# The ionisation energy and band gap of films with (10-10) faces

This section collects the ionisation energy and band gap of 10 films with (10-10) faces. Every value was obtained from PBEsol calculations carried out in GPAW.

| crystal | crystal structure | film | ionisation energy (eV) | band gap (eV) |
|---|---|---|---|---|
| SiGe(10-10) | P6_3mc | 10.2 Å, H-capped | 4.4 | 0.6 |
| Zn3TeSe2(10-10) | – | 10 Å, Te at the surface | 4.9 | 1.1 |
| MgO(10-10) | wurtzite | 14.3 Å | 5.5 | 2.9 |
| Mg2ZnO3(10-10) | P-3m1 | 5.2 Å | 5.6 | 1.3 |
| ZnSe(10-10) | wurtzite | 10.4 Å | 5.7 | 1.7 |
| CdSe(10-10) | – | 11 Å, Se at the surface | 5.7 | 1.1 |
| LiAgCl2(10-10) | R-3m | 6.5 Å | 5.9 | 1.3 |
| KTlCl2(10-10) | P-3m1 | 15.0 Å | 6.1 | 3.6 |
| Ca2PbF6(10-10) | P-3m1 | 10.3 Å | 6.7 | 4.6 |
| Ba3BrCl5(10-10) | – | 14 Å, Br at the surface | 6.9 | 4.4 |

In these crystals, a larger band gap generally goes along with a higher ionisation energy. The trend does not hold for every pair. For MgO(10-10) the band gap is 2.9 eV, larger than the 1.1 eV of CdSe(10-10), but the ionisation energy of MgO(10-10) is 5.5 eV, which is lower than the 5.7 eV found for CdSe(10-10).

At 6.9 eV, the ionisation energy of Ba3BrCl5(10-10) is highest among these crystals, and at 4.4 eV, that of SiGe(10-10) is lowest. Separating the table into the 3 crystals that contain chlorine and the rest gives mean values of the ionisation energy of 6.3 eV and 5.5 eV respectively.